Crystals of space group R3m: band gaps

We calculated the band gaps of 15 crystals of space group R3m. The method was r2SCAN, and the program was Quantum ESPRESSO. All calculations start from structures that PBEsol had already relaxed. The mean atomic mass in the table comes from the formula alone. No calculation was needed for it.

```
crystal,band gap (eV),mean atomic mass (u)
CsRbSI3Br3,1.005,97
Rb2SI3Br3,0.924,91
LaYCF,0.000,65
ZnS,2.781,49
Zn3Cu2O5,0.000,40
ZnCuO2,0.000,40
SrTiO3,2.503,37
KBrO3,3.921,33
Mg2Zn3O5,1.754,32
MgZnO2,2.220,30
LiNbO3,3.164,30
CaTiO3,2.888,27
KClO3,5.586,25
Al2O3,4.836,20
SiC,2.221,20
```

In this table, the band gap mostly falls as the mean atomic mass rises. A few crystals may depart from this. The trend does not hold for KBrO3 and SiC. KBrO3 has a higher mean atomic mass than SiC (33 u and 20 u). Its band gap of 3.921 eV is still larger than the 2.221 eV of SiC.